Electron affinity, ionisation energy and band gap for a set of films with (001) faces

The following 17 films with (001) faces were calculated with HSE06@PBE in GPAW, and the table gives their electron affinity, ionisation energy and band gap. The crystal structures had been relaxed with PBE before these calculations.

```
crystal,crystal structure,film,electron affinity (eV),ionisation energy (eV),band gap (eV)
Na2SO4(001),Fddd,9.4 Å,1.9,8.33,6.4
HfO2(001),P2_1/c,10.5 Å,2.3,8.45,6.1
SrMoO4(001),I4_1/a,6.1 Å,2.7,8.32,5.7
PbF2(001),Pnma,11.7 Å,2.0,7.62,5.7
SiO2(001),rutile,6.7 Å,4.1,8.35,4.3
Ba2HfO4(001),I4/mmm,20.3 Å,0.8,4.83,4.0
MgS(001),rock salt,15.7 Å,2.3,6.17,3.8
AlGaS3(001),C2/m,20.6 Å,4.9,7.20,2.3
AgBr(001),rock salt,11.7 Å,4.3,6.52,2.2
NaBiSe2(001),Fd-3m,12.1 Å,3.3,5.32,2.1
Si(001),diamond,"9.6 Å, H-capped",3.5,5.49,2.0
BaAg2SnS4(001),I222,12.5 Å,3.8,5.71,1.9
SiGe(001),Pmma,"16.8 Å, H-capped",3.5,4.95,1.4
SnSe2(001),Fd-3m,5.5 Å,4.7,6.12,1.4
MgCdS2(001),–,"10 Å, Cd at the surface",4.2,5.38,1.2
CdAs(001),Pbca,12.2 Å,4.0,4.86,0.9
AgP2(001),P2_1/c,14.5 Å,4.9,5.53,0.7
```

The mean electron affinity is 2.4 eV over the 5 crystals that contain oxygen and 3.8 eV over all other entries. In general, the electron affinity is smaller where the band gap is larger. The relation is a tendency, not a rule.

The tendency does not hold for AlGaS3(001) compared with SiGe(001). With a larger band gap (2.3 eV, against 1.4 eV for SiGe(001)), AlGaS3(001) has a larger electron affinity, 4.9 eV against 3.5 eV. A further exception is SiO2(001). Its band gap is larger than that of NaBiSe2(001) (4.3 eV against 2.1 eV), yet its electron affinity is larger (4.1 eV against 3.3 eV).